Volume per atom, band gap and formation energy of crystals that contain oxygen

Below, 12 crystals that contain oxygen with their volume per atom, band gap and formation energy, each value calculated at the SCAN+rVV10 level in VASP 6.6.1.

```
crystal            volume per atom (Å³)  band gap (eV)  formation energy (eV/atom)
SiO2 (C222_1)                    14.364          6.226                     -3.0944
NaYO2 (R-3m)                     13.549          5.100                     -3.1688
La2AlInO6 (R-3)                  12.330          4.940                     -3.3042
Ba2LaSbO6 (Fm-3m)                16.073          4.930                     -2.9867
LaAlO3 (R-3c)                    10.792          4.433                     -3.7855
Ba2LuSbO6 (Fm-3m)                14.480          4.309                     -3.0731
AlGaO3 (Cmc2_1)                   9.706          3.693                     -2.6720
HfCdO3 (R-3)                     12.918          3.504                     -2.8669
Mg2TiGeO6 (C2/m)                  9.316          2.666                     -2.7966
Ag2MoO4 (spinel)                 14.055          2.242                     -1.3501
Ag4WMoO8 (F-43m)                 14.170          2.062                     -1.3662
PbO2 (rutile)                    14.013          0.000                     -0.9681
```

Of all entries, SiO2 has the largest band gap, at 6.226 eV. PbO2 has the smallest, at 0.000 eV. As band gap goes up, formation energy mostly goes down: entries with a larger band gap usually show a lower formation energy. SiO2 and LaAlO3 do not fit the tendency. The band gap of SiO2 is larger (6.226 eV against 4.433 eV), while its formation energy is higher (-3.0944 eV/atom against -3.7855 eV/atom).